# Drude plasma energy and volume per atom: crystals that contain copper

We calculated the Drude plasma energy and volume per atom of 17 crystals that contain copper with r2SCAN, using the unnamed plane-wave code. The table collects the results.

```
crystal      structure  Drude plasma energy (eV)  volume per atom (Å³)
InCuAu2          P-6m2                     6.797                17.540
Nb3Cu             Cmmm                     5.846                16.476
HfInCu2        Heusler                     5.603                15.996
Ta2CuRu           P4mm                     3.808                15.324
Ta2CuRu           Cmmm                     5.760                15.300
Al4CuRu           I422                     5.921                15.159
TiNbCu2          P-6m2                     4.478                14.678
CuIrMo2           Pmm2                     5.266                14.215
Al2Cu           P2_1/m                     7.674                14.185
Cu2AgPt          I-4m2                     6.775                13.958
TiCu2Mo          P-6m2                     5.264                13.948
Cu2AgIr          I-4m2                     3.062                13.664
Cu2Ag      cubic Laves                     6.976                13.545
AlCu              Pmmn                     6.613                13.206
Al3NiCuPt         P4mm                     6.328                13.033
TiCu2           P6/mmm                     5.203                12.985
Al2Ni3Cu        P4/mmm                     5.692                11.425
```

No clear link between the Drude plasma energy and the volume per atom shows up in these rows. Of the crystals here, 5 contain aluminium. The Drude plasma energy averages 6.446 eV among them and 5.403 eV among the rest. The Drude plasma energy ranges from 3.062 eV for Cu2AgIr up to 7.674 eV for Al2Cu.